**Bulk modulus and density of states near the Fermi level of crystals of two elements**

The table lists the bulk modulus and density of states near the Fermi level of 12 crystals of two elements, calculated with PBEsol in SIESTA.

| crystal | structure | bulk modulus (GPa) | DOS within 0.2 eV of the Fermi level (states/eV per atom) |
|---|---|---|---|
| Li2F | CdI2 type | 34.2 | 0.135 |
| SnP | I4mm | 63.9 | 0.253 |
| LiAg2 | P-3m1 | 75.0 | 0.272 |
| Al3Cu | Cmmm | 108.6 | 0.344 |
| Li3In | Fm-3m | 27.5 | 0.393 |
| InP | WC type | 70.6 | 0.477 |
| LaPb3 | Cu3Au type | 49.8 | 0.645 |
| ScTe | NiAs type | 70.3 | 0.795 |
| TaCu | P4/mmm | 208.3 | 0.826 |
| VRu | Imma | 270.9 | 0.905 |
| Y2C | R-3m | 64.1 | 0.931 |
| SrCa | R-3m | 22.6 | 1.163 |

The bulk modulus is highest for VRu (270.9 GPa) and lowest for SrCa (22.6 GPa). The bulk modulus and the density of states near the Fermi level show no clear relation in this table. SnP and Y2C show that a similar bulk modulus need not mean a similar density of states near the Fermi level. The bulk moduli are 63.9 GPa and 64.1 GPa, the densities of states near the Fermi level 0.253 states/eV per atom and 0.931 states/eV per atom.